Table of band gap and mean nearest-neighbour distance for films with (110) faces

For 10 films with (110) faces, the band gap and mean nearest-neighbour distance given here were calculated with PBE, using SIESTA 5.4.2.

| crystal | crystal structure | film | band gap (eV) | mean nearest-neighbour distance (Å) |
|---|---|---|---|---|
| BN(110) | zinc blende | 9.0 Å | 2.3 | 1.53 |
| LiAlF4(110) | – | 9 Å, F at the surface | 6.5 | 1.74 |
| Nb2O5(110) | C2/m | 3.7 Å | 2.4 | 1.86 |
| ZrO2(110) | I4_1/amd | 5.7 Å | 3.8 | 1.98 |
| Ni2SiGe(110) | Pmm2 | 6.9 Å | 0.0 | 2.36 |
| Ga3Sb2N(110) | – | 13 Å, N at the surface | 0.0 | 2.38 |
| WP(110) | I4_1md | 3.4 Å | 0.0 | 2.41 |
| Ga3Sb2P(110) | – | 13 Å, P at the surface | 0.3 | 2.57 |
| Li2LuIn(110) | Heusler | 4.8 Å | 0.0 | 2.99 |
| Li(110) | fcc | 10.7 Å | 0.0 | 2.99 |

The band gap and the mean nearest-neighbour distance tend to move in opposite directions: a larger band gap usually comes with a smaller mean nearest-neighbour distance. Not every pair follows the pattern. For Ga3Sb2P(110) and Ni2SiGe(110), the band gaps are 0.3 eV and 0.0 eV, so Ga3Sb2P(110) has the larger band gap, yet the mean nearest-neighbour distances are 2.57 Å and 2.36 Å, and the mean nearest-neighbour distance of Ga3Sb2P(110) is the larger one.